For 8 crystals that contain copper we ran PBE+U calculations in VASP. The table shows the resulting net spin moment per atom, formation energy and volume per atom. We list the mean atomic mass for reference. It is obtained from the formula alone.

\begin{tabular}{lrrrrr}
\hline
crystal & structure & mean atomic mass (u) & net moment per atom (μB) & formation energy (eV/atom) & volume per atom (Å³) \\
\hline
Eu5CuSb3 & P6\_3/mcm & 132.07 & 3.891 & -0.85 & 32.28 \\
Cs3CrCuO4 & Amm2 & 64.25 & 0.333 & -1.50 & 22.02 \\
CrCuGeO4 & P6\_222 & 36.02 & 0.429 & -1.58 & 16.86 \\
Sr2CrCuF10 & P-1 & 34.34 & 0.214 & -3.19 & 16.72 \\
CsCoCuF5 & C2/c & 43.80 & 0.000 & -2.37 & 16.63 \\
Sr2CrCuF9 & P2\_1 & 35.52 & 0.154 & -3.31 & 14.27 \\
InNiCu2F7 & Imma & 39.42 & 0.000 & -2.02 & 13.47 \\
LiNiCu2F7 & C2/c & 29.61 & 0.000 & -2.12 & 12.29 \\
\hline
\end{tabular}

If you compare pairs of crystals, the one with the higher formation energy mostly also has the higher mean atomic mass. An example that breaks the pattern: CrCuGeO4 (formation energy −1.58 eV/atom, mean atomic mass 36.02 u) and CsCoCuF5 (formation energy −2.37 eV/atom, mean atomic mass 43.80 u). Although the formation energy of CrCuGeO4 is higher, its mean atomic mass is lower. Another exception is LiNiCu2F7: it has a higher formation energy than Sr2CrCuF9 (−2.12 eV/atom versus −3.31 eV/atom), but its mean atomic mass is lower (29.61 u versus 35.52 u). The 5 crystals that contain fluorine have a mean formation energy of −2.60 eV/atom. For the others the mean is −1.31 eV/atom. Among these crystals, Eu5CuSb3 has the highest formation energy (−0.85 eV/atom) and Sr2CrCuF9 the lowest (−3.31 eV/atom).